# Results for crystals of space group Imm2 that contain phosphorus: density and mean nearest-neighbour distance

The table below gives the density and mean nearest-neighbour distance of 11 crystals of space group Imm2 that contain phosphorus, as calculated with PET-OMat-S+D3(BJ) in UPET. No calculation was needed for the mean atomic mass, since it follows from the formula.

| crystal | density (g/cm³) | mean nearest-neighbour distance (Å) | mean atomic mass (u) |
|---|---|---|---|
| B5P3N2 | 3.2 | 1.7087 | 17 |
| AgSi2P3 | 3.7 | 2.2608 | 43 |
| P3N5 | 3.7 | 1.6683 | 20 |
| AlB3P2N2 | 2.2 | 1.7018 | 19 |
| AlGa2In2P5 | 4.1 | 2.4057 | 55 |
| Ga3As2P | 4.9 | 2.3931 | 65 |
| Al2GaP3 | 3.0 | 2.3587 | 36 |
| CsTlP2S6 | 3.7 | 2.3013 | 59 |
| AlB3P4 | 2.2 | 1.9101 | 23 |
| CuSi2P3 | 3.4 | 2.2245 | 35 |
| AuSi2P3 | 5.1 | 2.2589 | 58 |

When one element is exchanged for heavier members of the same group, as in CuSi2P3 3.4 g/cm³, AgSi2P3 3.7 g/cm³, AuSi2P3 5.1 g/cm³, the density rises at each step. The mean atomic mass and the density broadly rise together: the crystals with a higher mean atomic mass mostly have a higher density. An exception is seen with Al2GaP3 and P3N5: Al2GaP3 has the higher mean atomic mass (36 u against 20 u), yet its density (3.0 g/cm³) is lower than that of P3N5 (3.7 g/cm³). Although the atoms of Al2GaP3 are heavier, it is the less dense of the two because they take up more room, with a volume per atom of 20.23 Å³ against 9.22 Å³ for P3N5. Density is the mean atomic mass divided by the volume per atom, so the larger volume outweighs the extra mass. A mean density of 2.5 g/cm³ is found for the 3 crystals that contain boron, compared with 4.0 g/cm³ for the rest. It should be kept in mind that these calculations do not establish whether every crystal listed can be made. Some are known only on paper.